For each of 8 point defects in crystals that contain tin, the table gives the distance to the site's neighbours and change in volume per atom as calculated with CHGNet 0.3.0 in the chgnet package.

```
crystal    crystal structure                                                                 defect  mean distance to neighbours (Å)  change in volume (%)
Cu2ZnSnS4                I-4                                             Ir-doped, cell of 32 atoms                           2.2675                −2.204
SnO2                P4_2/mnm                                             Ru-doped, cell of 24 atoms                           2.0285                −1.581
SnC                 wurtzite  Al-doped, −0.75% biaxial strain in the (0001) plane, cell of 36 atoms                           2.0404                −1.102
Cu3Sn               P6_3/mmc                                                               5.56% Co                           2.7029                −0.910
Si5Sn                  P-3m1                                                                  10% P                           2.3749                −0.809
Sn4Bi2Se7               C2/m                                                               12.5% Sb                           2.9508                 0.159
LiSn2BiO6                 R3                                             Pb-doped, cell of 40 atoms                           2.3735                 0.913
ZnAg2SnS4             Pmn2_1                                             Sb-doped, cell of 32 atoms                           2.7124                 1.748
```

Where the change in volume per atom is larger, the distance to the site's neighbours is generally larger too. One departure from the tendency involves Pb-doped LiSn2BiO6 and Cu3Sn with 5.56% Co. Although Pb-doped LiSn2BiO6 has the larger change in volume per atom of the two, at 0.913 % against −0.910 %, its distance to the site's neighbours of 2.3735 Å is smaller than the 2.7029 Å of Cu3Sn with 5.56% Co. Of the crystals listed, Sb-doped ZnAg2SnS4 has the largest change in volume per atom (1.748 %) and Ir-doped Cu2ZnSnS4 the smallest change in volume per atom (−2.204 %).